The following table gives the calculated band gap, effective electron mass and effective hole mass of 11 crystals of three elements. The calculations were carried out with rev-vdW-DF2 in CP2K. All calculations were performed on structures that had been relaxed with r2SCAN beforehand.

| crystal | structure | band gap (eV) | electron mass (mₑ) | hole mass (mₑ) |
|---|---|---|---|---|
| Tl2SiF6 | Fm-3m | 4.776 | 0.5 | 1.133 |
| Si3GeO8 | C2 | 4.750 | 0.6 | 2.265 |
| Na2MoO4 | spinel | 4.462 | 4.4 | 6.030 |
| Si3SnO8 | P2/m | 3.033 | 0.4 | 1.407 |
| YNbO4 | P2_1 | 2.681 | 1.7 | 1.752 |
| HfSi3O8 | P2/m | 1.804 | 0.8 | 1.616 |
| ScInN2 | Pmmn | 1.716 | 0.9 | 0.577 |
| BaTiO3 | cubic perovskite | 1.713 | 0.6 | 1.091 |
| Sc3InN4 | C2/c | 1.047 | 0.4 | 0.570 |
| In2Sn2O7 | Fd-3m | 0.569 | 0.1 | 1.016 |
| Y2H2C | I-4m2 | 0.403 | 1.6 | 0.450 |

In general, a larger effective hole mass is accompanied by a larger band gap, although the relation is not strict. Comparison of YNbO4 with Tl2SiF6 shows a departure from this pattern. The effective hole mass of YNbO4 is larger (1.752 mₑ compared with 1.133 mₑ), whereas its band gap is smaller (2.681 eV compared with 4.776 eV). The largest effective hole mass in the table is found for Na2MoO4 (6.030 mₑ), and the smallest effective hole mass for Y2H2C (0.450 mₑ). Of the crystals listed, 7 contain oxygen. Their mean effective hole mass is 2.168 mₑ, against 0.682 mₑ for the others.